### Calculated maximum shift of a host atom, outward shift of the neighbours and defect formation energy of point defects in crystals that contain magnesium

In SevenNet, with SevenNet-0, the maximum shift of a host atom, outward shift of the neighbours and defect formation energy were calculated for 18 point defects in crystals that contain magnesium, and the table reports the results.

```
crystal,crystal structure,defect,max. shift of a host atom (Å),mean outward shift of neighbours (Å),defect formation energy (eV)
Mg2Zn2CdO5,R3m,"Cd-on-Zn antisite (site 1 of 2), cell of 30 atoms",0.2,0.17,0.987
MgS,P3m1,"S-on-Mg antisite (site 7 of 8), cell of 64 atoms",0.1,0.12,7.460
MgO,zinc blende,"O vacancy, cell of 31 atoms",0.0,0.00,6.125
MgZnSiO4,Imma,"O vacancy (next to 1 Mg, 1 Si and 2 Zn), cell of 27 atoms",0.3,-0.17,5.472
MgZnRh4O8,F-43m,"Mg-on-Rh antisite, cell of 28 atoms",0.1,0.02,-4.618
MgZnO2,P-4m2,"Mg-on-Zn antisite, cell of 64 atoms",0.0,-0.02,-2.367
MgCdF4,Cmmm,"Mg vacancy, +1.5% biaxial strain in the (010) plane, cell of 23 atoms",0.4,0.26,11.545
MgSn2Se2S,P-3m1,"S vacancy, cell of 23 atoms",0.4,-0.11,1.309
MgHgTeSe,P3m1,"Se vacancy, cell of 35 atoms",1.7,-0.17,1.732
Mg2AlInP2O10,P2_1,"O vacancy (site 5 of 10), cell of 31 atoms",0.3,-0.25,5.438
MgHgF4,Cmmm,"F vacancy (2-fold site), −0.8% biaxial strain in the (100) plane, cell of 23 atoms",0.3,0.23,2.856
MgZn2SeS2,P3m1,"S vacancy (next to 4 Zn), cell of 23 atoms",0.7,0.00,3.671
MgAlGaO4,R3m,"Mg-on-Al antisite, cell of 28 atoms",0.1,0.13,1.687
MgZn3O4,Pm-3m,"Mg-on-Zn antisite, cell of 32 atoms",0.0,-0.03,-2.774
Mg2NCl,R-3m,"Mg vacancy, cell of 27 atoms",0.2,0.20,4.337
MgZnCdO3,Cmc2_1,"Zn-on-Cd antisite, cell of 24 atoms",0.2,-0.17,-0.794
Li7Mg,P-6m2,"Li vacancy (site 3 of 3), cell of 47 atoms",0.2,0.00,0.517
MgIr2O4,spinel,"Mg vacancy, cell of 27 atoms",0.4,0.20,1.889
```

The largest outward shift of the neighbours in the table belongs to the Mg vacancy in MgCdF4 (0.26 Å), the smallest to the O vacancy in Mg2AlInP2O10 (-0.25 Å). For these crystals, knowing the outward shift of the neighbours says little about the defect formation energy. Of the entries, 3 contain selenium, and their mean outward shift of the neighbours is -0.09 Å, compared with 0.05 Å for the remaining crystals.